# Crystals of space group Cc: calculated volume per atom and maximum atomic spin moment

The table below gives volume per atom and maximum atomic spin moment for 10 crystals of space group Cc. All values were obtained from PBE+U calculations carried out in VASP 6.6.1.

```
crystal,volume per atom (Å³),max. spin moment of an atom (μB)
Na5EuNbAs4,27.2,6.74
Fe3AgF10,15.7,4.37
GaCd2FeO5,12.7,4.26
Ca2MnGaO5,12.7,3.89
CaCo2Ge2O8,14.6,3.04
Ba2MnOF6,15.5,3.02
Ca2Co2O5,12.4,2.94
NaBe3CoF9,12.5,2.81
Mg2VGaO5,11.1,1.89
Li2Co3MoO8,9.5,0.96
```

The volume per atom and the maximum atomic spin moment broadly rise together: a larger volume per atom usually goes with a larger maximum atomic spin moment. Ba2MnOF6 runs against this trend. Its volume per atom is larger than that of GaCd2FeO5 (15.5 Å³ against 12.7 Å³), yet its maximum atomic spin moment is smaller (3.02 μB against 4.26 μB). A mean volume per atom of 12.6 Å³ is found for the 7 crystals that contain oxygen, compared with 18.5 Å³ for the rest.